# Films with (101) faces that contain indium, surface energy and work function

The 6 films with (101) faces that contain indium in the table are listed with their surface energy and work function. These were obtained from calculations with PBEsol in VASP.

| crystal | crystal structure | film | surface energy (J/m²) | work function (eV) |
|---|---|---|---|---|
| InTe(101) | I4/mcm | 10.8 Å | 0.418 | 4.268 |
| In(101) | I4/mmm | 10.8 Å | 0.399 | 3.791 |
| InBi(101) | P4/nmm | 13.8 Å | 0.387 | 4.043 |
| ZnIn2(101) | I4/mcm | 8.4 Å | 0.581 | 4.054 |
| In2Ag(101) | I4/mcm | 6.5 Å | 0.661 | 4.115 |
| In2Ni(101) | I4/mcm | 10.3 Å | 0.871 | 4.299 |

In most cases, a crystal whose surface energy is higher also has a larger work function. In(101) and InBi(101) run against this tendency. In(101) has the higher surface energy, 0.399 J/m² against 0.387 J/m², but its work function, 3.791 eV, is smaller than the 4.043 eV of InBi(101). The work function ranges from 3.791 eV for In(101) to 4.299 eV for In2Ni(101).